Density of states near the Fermi level and Fermi velocity of crystals of space group P4/mmm that contain nitrogen

The following table gives calculated values of density of states near the Fermi level and Fermi velocity for 10 crystals of space group P4/mmm that contain nitrogen. All calculations used PBEsol and were run in FLEUR MaX-R8.1. Structural relaxation was carried out separately, with PBE, prior to these calculations.

| crystal | DOS within 0.2 eV of the Fermi level (states/eV per atom) | mean Fermi velocity (×10⁵ m/s) |
|---|---|---|
| RuWN2 | 0.770 | 3.8 |
| VWN2 | 0.763 | 4.2 |
| V2CN | 0.667 | 4.6 |
| Zr2TeN | 0.761 | 5.8 |
| HfGeN2 | 0.359 | 7.1 |
| HfTiN2 | 0.416 | 7.3 |
| Zr2SN | 0.543 | 7.9 |
| ZrNbN2 | 0.459 | 8.0 |
| TiNbN2 | 0.447 | 8.2 |
| HfNbN2 | 0.440 | 8.4 |

Reading down the Fermi velocity column, the highest value is that of HfNbN2, 8.4 ×10⁵ m/s, and the lowest value is that of RuWN2, 3.8 ×10⁵ m/s. In general, the higher the density of states near the Fermi level, the lower the Fermi velocity, although the trend is not strict. An exception: ZrNbN2 has a higher density of states near the Fermi level than HfGeN2 (0.459 states/eV per atom and 0.359 states/eV per atom), but the Fermi velocity of ZrNbN2, 8.0 ×10⁵ m/s, is higher than that of HfGeN2, 7.1 ×10⁵ m/s. The tendency fails for TiNbN2 and HfTiN2 too. Although the density of states near the Fermi level of TiNbN2, 0.447 states/eV per atom, is higher than that of HfTiN2, 0.416 states/eV per atom, the Fermi velocity of TiNbN2, 8.2 ×10⁵ m/s, is higher than that of HfTiN2, 7.3 ×10⁵ m/s. The series TiNbN2 8.2 ×10⁵ m/s, ZrNbN2 8.0 ×10⁵ m/s, HfNbN2 8.4 ×10⁵ m/s varies only one element down a group of the periodic table. The Fermi velocity does not move consistently in either direction. Split the table into the 3 crystals that contain niobium and the rest. The mean Fermi velocity is 8.2 ×10⁵ m/s for the first group and 5.8 ×10⁵ m/s for the second. Although the density of states near the Fermi level of RuWN2 (0.770 states/eV per atom) nearly equals that of Zr2TeN (0.761 states/eV per atom), the Fermi velocity differs clearly, 3.8 ×10⁵ m/s for RuWN2 and 5.8 ×10⁵ m/s for Zr2TeN.